**Crystals with the wurtzite structure: computed volume per atom, minimum direct gap and lattice parameter c**

Listed are 10 crystals with the wurtzite structure with their volume per atom, minimum direct gap and lattice parameter c, all calculated with rev-vdW-DF2 as implemented in CP2K 2026.2.

```json
[
  {"crystal": "SiC", "volume per atom (Å³)": 10.474, "minimum direct gap (eV)": 4.08, "c (Å)": 5.07},
  {"crystal": "LiCl", "volume per atom (Å³)": 20.616, "minimum direct gap (eV)": 5.79, "c (Å)": 6.23},
  {"crystal": "ZnS", "volume per atom (Å³)": 20.063, "minimum direct gap (eV)": 1.93, "c (Å)": 6.30},
  {"crystal": "AlP", "volume per atom (Å³)": 20.795, "minimum direct gap (eV)": 2.42, "c (Å)": 6.38},
  {"crystal": "SiGe", "volume per atom (Å³)": 22.062, "minimum direct gap (eV)": 0.43, "c (Å)": 6.53},
  {"crystal": "AlAs", "volume per atom (Å³)": 23.477, "minimum direct gap (eV)": 1.73, "c (Å)": 6.65},
  {"crystal": "CdS", "volume per atom (Å³)": 25.964, "minimum direct gap (eV)": 0.93, "c (Å)": 6.85},
  {"crystal": "SiSn", "volume per atom (Å³)": 28.175, "minimum direct gap (eV)": 0.19, "c (Å)": 7.08},
  {"crystal": "ZnTe", "volume per atom (Å³)": 29.564, "minimum direct gap (eV)": 0.95, "c (Å)": 7.18},
  {"crystal": "CdTe", "volume per atom (Å³)": 36.233, "minimum direct gap (eV)": 0.51, "c (Å)": 7.67}
]
```

Among these crystals, the largest volume per atom belongs to CdTe and the smallest volume per atom to SiC. As a rule, though not strictly, lattice parameters c and volumes per atom rise together in this table. ZnS and LiCl go against this tendency: ZnS has the larger lattice parameter c (6.30 Å against 6.23 Å), yet its volume per atom is smaller (20.063 Å³ against 20.616 Å³).